## Computed mean nearest-neighbour distance and density for a set of crystals that contain iridium

For 7 crystals that contain iridium, the mean nearest-neighbour distance and density were calculated with vdW-DF-cx. The program used was VASP. The table below shows the results. The column with the mean atomic mass was not calculated. It is obtained from the formula of each crystal.

| crystal | structure | mean nearest-neighbour distance (Å) | density (g/cm³) | mean atomic mass (u) |
|---|---|---|---|---|
| ZrIr3 | Cu3Au type | 2.790 | 18.06 | 167 |
| In2Ir | I4/mcm | 2.786 | 11.81 | 141 |
| NiPtIrRu | Pmmm | 2.658 | 16.93 | 137 |
| AlGaIr2 | P4/mmm | 2.606 | 14.61 | 120 |
| AlIr | CsCl type | 2.597 | 13.50 | 110 |
| MnCoIrSi | F-43m | 2.516 | 11.32 | 84 |
| BaIr2B2 | I4/mmm | 2.384 | 10.42 | 109 |

When the crystals are compared by mean nearest-neighbour distance, those with a larger mean nearest-neighbour distance mostly also have a higher mean atomic mass. MnCoIrSi and BaIr2B2 do not follow this tendency. MnCoIrSi has the larger mean nearest-neighbour distance (2.516 Å against 2.384 Å), but its mean atomic mass is lower (84 u against 109 u).